**Crystals of two elements, calculated minimum direct gaps**

Calculated minimum direct gaps of 13 crystals of two elements (TPSS, VASP). Before these calculations, each structure was relaxed with PBEsol. The formula alone gives the mean atomic mass. It is not a calculated result.

| crystal | structure | mean atomic mass (u) | minimum direct gap (eV) |
|---|---|---|---|
| SiO2 | fluorite | 20.03 | 2.19 |
| SiO2 | P4_12_12 | 20.03 | 6.02 |
| Si3N4 | P31c | 20.04 | 4.81 |
| Si3N4 | P6_3/m | 20.04 | 4.64 |
| LiCl | rock salt | 21.20 | 6.72 |
| Si7Ge | P3m1 | 33.65 | 1.01 |
| Si3Ge | P3m1 | 39.22 | 0.80 |
| Si7Ge5 | P3m1 | 46.65 | 0.63 |
| SiGe | Pmma | 50.36 | 0.45 |
| WO3 | ReO3 type | 57.96 | 1.57 |
| Sn3N4 | P31c | 58.88 | 0.41 |
| HfO2 | rutile | 70.16 | 4.05 |
| SiSn | P6_3/mmc | 73.40 | 0.38 |

Of all entries, LiCl has the largest minimum direct gap and SiSn the smallest minimum direct gap, at 6.72 eV and 0.38 eV. In most cases a crystal with a larger minimum direct gap has a lower mean atomic mass.

HfO2 is an exception: its minimum direct gap is larger than that of Si3Ge (4.05 eV against 0.80 eV), yet its mean atomic mass is higher (70.16 u against 39.22 u). The mean minimum direct gap is 0.72 eV among the 4 crystals that contain germanium and 3.42 eV among the others.